The table below gives the surface energy, electron affinity and mean nearest-neighbour distance of 7 films that contain oxygen. I calculated all values with PBEsol in the unnamed code.

| crystal | crystal structure | film | surface energy (J/m²) | electron affinity (eV) | mean nearest-neighbour distance (Å) |
|---|---|---|---|---|---|
| BeO(110) | P4_2/mnm | 8.2 Å | 1.584 | 1.761 | 1.5732 |
| MgTiO3(0001) | R-3 | 18.5 Å | 1.105 | 2.337 | 1.8925 |
| ScTaO4(110) | P2/c | 11.0 Å | 1.482 | 3.194 | 1.9078 |
| MgZnCdO3(010) | Cm | 6.6 Å | 1.041 | 4.278 | 1.9399 |
| NaNbO3(11-20) | R3c | 8.2 Å | 1.029 | 4.302 | 1.9435 |
| HfSnO4(100) | Cmmm | 6.8 Å | 0.893 | 5.915 | 1.9994 |
| InBiO3(11-20) | R3c | 8.8 Å | 0.994 | 3.868 | 2.1251 |

Among these crystals, the electron affinity reaches its maximum of 5.915 eV for HfSnO4(100) and its minimum of 1.761 eV for BeO(110). As a tendency, the electron affinity and the surface energy run in opposite directions: the crystals whose electron affinity is larger mostly have a surface energy that is lower. Compared with MgTiO3(0001), ScTaO4(110) has a larger electron affinity, 3.194 eV against 2.337 eV. Its surface energy, however, is higher: 1.482 J/m² for ScTaO4(110) and 1.105 J/m² for MgTiO3(0001).